### Crystals of space group P31c: density, minimum optical phonon frequency and lattice parameter c

The table lists density, minimum optical phonon frequency and lattice parameter c for 6 crystals of space group P31c, calculated with PET-MAD-S 1.6 in UPET 0.3.1. The mean atomic mass is taken from the formula, not computed.

| crystal | density (g/cm³) | mean atomic mass (u) | min. optical phonon at Γ (cm⁻¹) | c (Å) |
|---|---|---|---|---|
| Sn3N4 | 5.756 | 58.9 | 66.4 | 6.584 |
| Ge3Sb4 | 5.325 | 100.7 | 23.4 | 8.001 |
| Ge3N4 | 5.257 | 39.1 | 116.7 | 5.938 |
| Ge3As4 | 4.915 | 73.9 | 45.0 | 7.478 |
| Ge3P4 | 3.686 | 48.8 | 59.2 | 7.180 |
| Si3P4 | 2.390 | 29.7 | 62.3 | 7.048 |

The highest minimum optical phonon frequency belongs to Ge3N4, at 116.7 cm⁻¹, and the lowest minimum optical phonon frequency to Ge3Sb4, at 23.4 cm⁻¹. Sorting the table by minimum optical phonon frequency sorts it by lattice parameter c in reverse, without a single exception.